## The band gap and electron affinity of films with (100) faces that contain sulfur compared

The table below lists the band gap and electron affinity of 11 films with (100) faces that contain sulfur, all calculated with PBE0@PBE in GPAW. Before these calculations, the structures were relaxed with PBEsol, a different method.

```
crystal         crystal structure                   film  band gap (eV)  electron affinity (eV)
ZnCd2SeS2(100)              I-4m2                  8.1 Å          3.194                     3.5
K2S3(100)                  Cmc2_1                 10.7 Å          3.244                     2.6
GaInTeS(100)               Pmn2_1                  8.2 Å          1.629                     4.5
Zn3SeS2(100)                 Imm2                  7.7 Å          4.196                     2.9
CsCSN(100)                   Pnma                 11.9 Å          5.941                     0.7
KLiZnS2(100)                I-4m2                  3.9 Å          4.417                     1.6
Cs2S3(100)                 Cmc2_1                 11.4 Å          3.296                     2.0
Pb4TeSe2S(100)               C2/m                 14.2 Å          2.091                     3.8
Zr3S2O4(100)                    –  8 Å, S at the surface          3.229                     4.3
Li3PS4(100)                 I-42m                  8.3 Å          3.962                     2.9
LiGaS2(100)                Pna2_1                  9.8 Å          4.380                     2.8
```

The band gap ranges from 1.629 eV for GaInTeS(100) up to 5.941 eV for CsCSN(100). The band gap and the electron affinity tend to move in opposite directions: where the band gap is larger, the electron affinity is usually smaller. A case that runs against it is Zn3SeS2(100), whose band gap of 4.196 eV exceeds the 3.244 eV of K2S3(100), while its electron affinity of 2.9 eV is larger than the value for K2S3(100), 2.6 eV. Although the band gap of K2S3(100) (3.244 eV) is close to that of Zr3S2O4(100) (3.229 eV), the two crystals differ clearly in electron affinity, with 2.6 eV and 4.3 eV.